The table lists 7 crystals of space group R3m that contain selenium with their transverse speed of sound, elastic constant C11 and mean nearest-neighbour distance. All values were calculated with PET-OMat-S in UPET 0.3.1.

| crystal | transverse speed of sound (km/s) | C11 (GPa) | mean nearest-neighbour distance (Å) |
|---|---|---|---|
| NaSbSeS | 2.2 | 77.0 | 2.855 |
| Cd4HgTe4Se | 1.5 | 57.6 | 2.814 |
| Hg2TeSe | 1.4 | 59.7 | 2.757 |
| Cd2TeSe | 1.6 | 62.1 | 2.734 |
| MgZnTeSe | 2.1 | 75.5 | 2.565 |
| Zn2TeSe | 2.1 | 83.9 | 2.536 |
| ZnBe3SeS3 | 3.9 | 148.3 | 2.166 |

- The highest elastic constant C11 belongs to ZnBe3SeS3, with 148.3 GPa. The lowest elastic constant C11 belongs to Cd4HgTe4Se, with 57.6 GPa.
- Here transverse speed of sound and elastic constant C11 mostly rise together. A higher transverse speed of sound usually comes with a higher elastic constant C11.
- NaSbSeS and Zn2TeSe break the pattern. With 2.2 km/s against 2.1 km/s, NaSbSeS has the higher transverse speed of sound. Its elastic constant C11 of 77.0 GPa is lower than the 83.9 GPa of Zn2TeSe.
- The series Zn2TeSe 83.9 GPa, Cd2TeSe 62.1 GPa, Hg2TeSe 59.7 GPa changes one element at a time, down a single group. The elastic constant C11 drops steadily along it.